For 7 crystals that contain germanium, we calculated minimum direct gaps with HSE06, using the unnamed plane-wave code. The results are given in the following table. The geometries were taken from an earlier relaxation with r2SCAN. The mean atomic mass listed in the table is not a calculated result. It follows directly from the chemical formula.

```json
[
  {"crystal": "Cd2GeSnAs4", "structure": "I-4", "minimum direct gap (eV)": 0.34, "mean atomic mass (u)": 89.48},
  {"crystal": "Si2GeSn", "structure": "R3m", "minimum direct gap (eV)": 0.51, "mean atomic mass (u)": 61.88},
  {"crystal": "Si3Ge2", "structure": "R-3m", "minimum direct gap (eV)": 1.50, "mean atomic mass (u)": 45.90},
  {"crystal": "Si7Ge3", "structure": "R3m", "minimum direct gap (eV)": 1.84, "mean atomic mass (u)": 41.45},
  {"crystal": "Mg2GeSnO6", "structure": "C2/m", "minimum direct gap (eV)": 4.22, "mean atomic mass (u)": 33.59},
  {"crystal": "Si3Ge3N8", "structure": "R-3m", "minimum direct gap (eV)": 3.03, "mean atomic mass (u)": 29.59},
  {"crystal": "GeO2", "structure": "P3_121", "minimum direct gap (eV)": 5.52, "mean atomic mass (u)": 34.88}
]
```

Of all entries, Cd2GeSnAs4 shows the smallest minimum direct gap, 0.34 eV, and GeO2 the largest, 5.52 eV. When the crystals are compared pairwise, the one with the higher mean atomic mass mostly has the smaller minimum direct gap. An exception is found in GeO2 and Si3Ge3N8. The mean atomic mass is 34.88 u for GeO2 and 29.59 u for Si3Ge3N8, so GeO2 has the higher mean atomic mass, while its minimum direct gap, 5.52 eV, is larger than that of Si3Ge3N8, 3.03 eV. Crystals that contain silicon, of which there are 4, show a mean minimum direct gap of 1.72 eV, while the other crystals average 3.36 eV.